Using PBEsol within VASP 6.6.1, we calculated the outward shift of the neighbours, maximum gap near the Fermi level, defect formation energy and maximum shift of a host atom of 9 point defects in crystals that contain fluorine. The results are collected in the table.

| crystal | crystal structure | defect | mean outward shift of neighbours (Å) | max. gap near the Fermi level (eV) | defect formation energy (eV) | max. shift of a host atom (Å) |
|---|---|---|---|---|---|---|
| AgHF2 | R-3m | H vacancy, cell of 31 atoms | 0.46 | 1.4 | 2.189 | 0.46 |
| LaAgF4 | R-3m | Ag vacancy, cell of 23 atoms | 0.28 | 2.9 | 0.338 | 0.43 |
| AlTlF4 | I4/mcm | Tl vacancy, cell of 23 atoms | 0.26 | 3.9 | 2.850 | 0.39 |
| BaF2 | fluorite | Ba vacancy, cell of 23 atoms | 0.29 | 6.9 | 1.908 | 0.29 |
| Mg3CdF8 | Cmmm | F vacancy (next to 3 Mg), cell of 23 atoms | 0.26 | 4.3 | 6.322 | 0.29 |
| Mg3FeF8 | Cmmm | F vacancy (site 3 of 3), cell of 23 atoms | -0.05 | 0.9 | 5.827 | 0.29 |
| CaPbF4 | R-3m | F vacancy (next to 1 Ca, 6 F and 3 Pb), −1% biaxial strain in the (0001) plane, cell of 23 atoms | -0.02 | 3.0 | 5.069 | 0.23 |
| NaAuF4 | I4/mcm | F vacancy, cell of 23 atoms | 0.03 | 1.6 | 3.103 | 0.21 |
| NaBiF6 | Fm-3m | Na vacancy, cell of 31 atoms | 0.01 | 2.9 | 7.540 | 0.01 |

The outward shift of the neighbours ranges from -0.05 Å for the F vacancy in Mg3FeF8 to 0.46 Å for the H vacancy in AgHF2. A higher defect formation energy is, for the most part, accompanied by a smaller outward shift of the neighbours. A counterexample is given by the H vacancy in AgHF2 and the Ag vacancy in LaAgF4. With a defect formation energy of 2.189 eV, the H vacancy in AgHF2 exceeds the Ag vacancy in LaAgF4 (0.338 eV) in this respect, but its outward shift of the neighbours, 0.46 Å, is larger than the 0.28 Å found for the Ag vacancy in LaAgF4. The energies listed correspond to neutral defects, with the pure elements serving as the reservoir for exchanged atoms.